Here we have 8 point defects in crystals that contain nitrogen, and for each one the table lists the density of states near the Fermi level and defect formation energy, all calculated with PBE in VASP.

| crystal | crystal structure | defect | DOS within 0.4 eV of the Fermi level (states/eV per atom) | defect formation energy (eV) |
|---|---|---|---|---|
| TaN | WC type | O interstitial, cell of 37 atoms | 0.04 | 0.407 |
| TaNbVN3 | Amm2 | V-on-Ta antisite, cell of 30 atoms | 0.17 | 0.016 |
| Zr2CN | P4/mmm | Zr vacancy (next to 2 C and 4 N), cell of 31 atoms | 0.21 | 4.926 |
| Hf4C3N | Pm-3m | Hf interstitial, cell of 33 atoms | 0.25 | 11.500 |
| HfNbCN | P3m1 | C vacancy, cell of 35 atoms | 0.28 | 1.706 |
| Hf3InN4 | Pm-3m | Hf-on-In antisite, cell of 32 atoms | 0.29 | -4.687 |
| MoN | P6_3/mmc | C interstitial, −1% biaxial strain in the (0001) plane, cell of 33 atoms | 0.39 | 3.661 |
| CaN2 | I4/mmm | Ca vacancy, cell of 23 atoms | 0.47 | 0.846 |

If we look down the defect formation energy column, the Hf interstitial in Hf4C3N has the highest defect formation energy, 11.500 eV, while the Hf-on-In antisite in Hf3InN4 has the lowest defect formation energy, -4.687 eV. Here the defect formation energy doesn't say much about the density of states near the Fermi level, and the two don't line up in any clear way. Split the table into the 3 crystals that contain carbon and the others, and the mean defect formation energy is 6.044 eV for the first group and 0.049 eV for the second. We take neutral defects, and the energies refer to atoms exchanged with the pure elements.